# The change in volume per atom, distance to the site's neighbours and maximum gap near the Fermi level of point defects in crystals that contain silicon, as calculated

All values in the table come from r2SCAN calculations in the unnamed plane-wave code, and they cover the change in volume per atom, distance to the site's neighbours and maximum gap near the Fermi level of 15 point defects in crystals that contain silicon.

| crystal | crystal structure | defect | change in volume (%) | mean distance to neighbours (Å) | max. gap near the Fermi level (eV) |
|---|---|---|---|---|---|
| Th2SiGeO8 | I-4m2 | Al-doped, cell of 48 atoms | -0.244 | 1.76 | 5.14 |
| ZrHfSi2O8 | I-4m2 | B-doped, cell of 48 atoms | -1.205 | 1.48 | 4.80 |
| SiN2 | Pa-3 | Zn-doped, cell of 48 atoms | 1.399 | 2.01 | 4.61 |
| SrSiO3 | cubic perovskite | Y-doped, cell of 40 atoms | 1.718 | 2.54 | 3.62 |
| Si4GeC5 | R3m | Sb-doped, cell of 40 atoms | 2.314 | 2.07 | 1.89 |
| ZnCdSi2P4 | I-4 | Ga-doped, cell of 40 atoms | 0.059 | 2.40 | 1.68 |
| SiC | zinc blende | 12.5% Br | 9.726 | 2.38 | 1.42 |
| Cu2SiS3 | Cmc2_1 | As-doped, cell of 36 atoms | 1.007 | 2.31 | 1.24 |
| ZnGa2SiAs4 | I-42m | In-doped, cell of 40 atoms | 1.171 | 2.60 | 1.24 |
| Sr3SiO | Pnma | P-doped, cell of 40 atoms | 4.573 | 2.80 | 0.75 |
| VCoSi | half-Heusler | 25% Pd | 5.240 | 2.45 | 0.69 |
| SiGe | P-6m2 | 4.17% Al, +0.8% biaxial strain in the (0001) plane | 0.212 | 2.45 | 0.55 |
| Si | I4_1/amd | In-doped, +1% biaxial strain in the (001) plane, cell of 54 atoms | 0.492 | 2.52 | 0.46 |
| Cu2HgSiTe4 | I-42m | Zn-doped, cell of 40 atoms | -1.003 | 2.69 | 0.35 |
| SiSn | zinc blende | As-doped, cell of 32 atoms | -0.723 | 2.50 | 0.26 |

- Where the distance to the site's neighbours is larger, the maximum gap near the Fermi level tends to be smaller.
- P-doped Sr3SiO and As-doped SiSn go the other way. The distance to the site's neighbours is 2.80 Å for P-doped Sr3SiO and 2.50 Å for As-doped SiSn, so larger for P-doped Sr3SiO, but the maximum gap near the Fermi level of P-doped Sr3SiO is larger, 0.75 eV against 0.26 eV.
- In terms of distance to the site's neighbours, the range runs from 1.48 Å for B-doped ZrHfSi2O8 up to 2.80 Å for P-doped Sr3SiO.
- For Y-doped SrSiO3 and As-doped SiSn, a similar distance to the site's neighbours (2.54 Å, 2.50 Å) goes with a clearly different maximum gap near the Fermi level (3.62 eV, 0.26 eV).